## A table of change in volume per atom and distance to the site's neighbours for point defects in crystals that contain zirconium

The table lists the change in volume per atom and distance to the site's neighbours of 12 point defects in crystals that contain zirconium, which I calculated with PBEsol in VASP.

| crystal | crystal structure | defect | change in volume (%) | mean distance to neighbours (Å) |
|---|---|---|---|---|
| ZrHfSi2O8 | I-4m2 | 16.7% Ga | 1.9 | 1.79 |
| Zr4H7O | P-43m | Hf-doped, cell of 24 atoms | -0.6 | 2.06 |
| ZrTiVN3 | P3m1 | 16.7% C | 1.1 | 2.15 |
| ZrO2 | rutile | 25% F, +1% biaxial strain in the (001) plane | 1.4 | 2.21 |
| ZrHf4TiN6 | Cm | 25% Nb | -1.4 | 2.22 |
| ZrHf2TiN4 | P2/m | 6.25% O | 0.2 | 2.32 |
| ZrNb2C3 | P-3m1 | 8.33% O | 0.0 | 2.36 |
| Zr4CN3 | Pm-3m | 6.25% Pb | 2.3 | 2.42 |
| ZrRuP | Pnma | 12.5% As | 1.0 | 2.65 |
| Zr4Ru2N | Fd-3m | Hf-doped, cell of 28 atoms | -0.2 | 2.67 |
| ZrZn4As2P2 | P4/mmm | 12.5% Te | 1.4 | 2.91 |
| ZrAg | R-3m | Sc-doped, cell of 32 atoms | 0.2 | 3.02 |

Across these crystals, the change in volume per atom shows no clear dependence on the distance to the site's neighbours. ZrO2 with 25% F and ZrHf4TiN6 with 25% Nb have nearly the same distance to the site's neighbours (2.21 Å and 2.22 Å) but clearly different changes in volume per atom (1.4 % and -1.4 %). Zr4CN3 with 6.25% Pb has the largest change in volume per atom in the table (2.3 %), and ZrHf4TiN6 with 25% Nb has the smallest change in volume per atom (-1.4 %).